A look at formation energy, volume per atom and density in crystals of space group Pmn2_1

For 8 crystals of space group Pmn2_1, the formation energy, volume per atom and density shown below come from calculations with WC, run in SIESTA.

| crystal | formation energy (eV/atom) | volume per atom (Å³) | density (g/cm³) |
|---|---|---|---|
| TiWO5 | -2.5637 | 13.1 | 5.63 |
| Cs4PF | -1.1754 | 42.4 | 3.79 |
| MgZnSe2 | -0.9267 | 24.8 | 4.14 |
| AlCuS2 | -0.7727 | 18.4 | 3.48 |
| PdPtSi2 | -0.6444 | 14.9 | 9.96 |
| NiPtSi2 | -0.5958 | 13.6 | 9.46 |
| CoNiSi2 | -0.5747 | 11.7 | 6.15 |
| PdPtSiGe | -0.5532 | 15.6 | 10.69 |

Where the formation energy is higher, the density is mostly higher too. AlCuS2 and TiWO5 go against this tendency. AlCuS2 has the higher formation energy (-0.7727 eV/atom against -2.5637 eV/atom), yet its density is lower than that of TiWO5: 3.48 g/cm³ compared with 5.63 g/cm³. Likewise, the formation energy of CoNiSi2 is higher than that of PdPtSi2, -0.5747 eV/atom compared with -0.6444 eV/atom, and still its density is lower: 6.15 g/cm³ for CoNiSi2, 9.96 g/cm³ for PdPtSi2. On average, the formation energy comes to -0.5920 eV/atom for the 4 crystals that contain silicon, and to -1.3596 eV/atom for the rest.